# The calculated maximum atomic spin moments of a set of crystals that contain palladium

Using r2SCAN in Quantum ESPRESSO, we calculated the maximum atomic spin moments of 9 crystals that contain palladium, and the results are collected in the table below. The crystal structures had already been relaxed with PBEsol before these calculations were made. The figure for mean atomic mass is no product of the calculations: the formula fixes it.

```
crystal             max. spin moment of an atom (μB)  mean atomic mass (u)
MnFePdPt (Pmmm)                                3.981                 103.1
Ti2MnPdO6 (R3)                                 3.954                  35.3
MnFeNiPd (P4mm)                                3.872                  69.0
FeNiPdPt (Pmmm)                                3.567                 104.0
Fe3PdPt (P4mm)                                 3.331                  93.8
Fe2Pd (P-6m2)                                  3.213                  72.7
CoNiPd2Pt2 (P4mm)                              2.283                 120.1
Co2Pd (P-6m2)                                  2.185                  74.8
Ni3Pd (Cu3Au type)                             0.800                  70.6
```

- MnFePdPt has the largest maximum atomic spin moment in the table, 3.981 μB, and Ni3Pd the smallest maximum atomic spin moment, 0.800 μB.
- Knowing the mean atomic mass of a crystal in this table tells one little about its maximum atomic spin moment.
- Those 3 crystals that contain manganese come out at 3.936 μB for the mean maximum atomic spin moment, and the remaining crystals at 2.563 μB.